# Crystals of space group I4_1/amd compared by birefringence, electronic permittivity and minimum direct gap

For 7 crystals of space group I4_1/amd, the table gives the birefringence, electronic permittivity and minimum direct gap that r2SCAN+D3(BJ) calculations in the unnamed code yield.

\begin{tabular}{lrrr}
\hline
crystal & birefringence, extraordinary less ordinary index & electronic relative permittivity & minimum direct gap (eV) \\
\hline
BSbO4 & -0.021 & 4.12 & 2.5 \\
HfSiO4 & 0.051 & 3.71 & 6.4 \\
ZrO2 & -0.038 & 4.12 & 4.7 \\
TiO2 & -0.092 & 6.01 & 2.9 \\
PaYO4 & 0.049 & 5.01 & 3.4 \\
ThGeO4 & 0.075 & 3.72 & 4.9 \\
NbBO4 & -0.016 & 5.45 & 3.2 \\
\hline
\end{tabular}

The smallest minimum direct gap belongs to BSbO4 (2.5 eV), the largest minimum direct gap to HfSiO4 (6.4 eV). The electronic permittivity and the minimum direct gap tend to move in opposite directions: a higher electronic permittivity usually comes with a smaller minimum direct gap. The tendency does not hold for NbBO4 and BSbO4. Although NbBO4 has a higher electronic permittivity (5.45 against 4.12), its minimum direct gap is larger than that of BSbO4 (3.2 eV against 2.5 eV).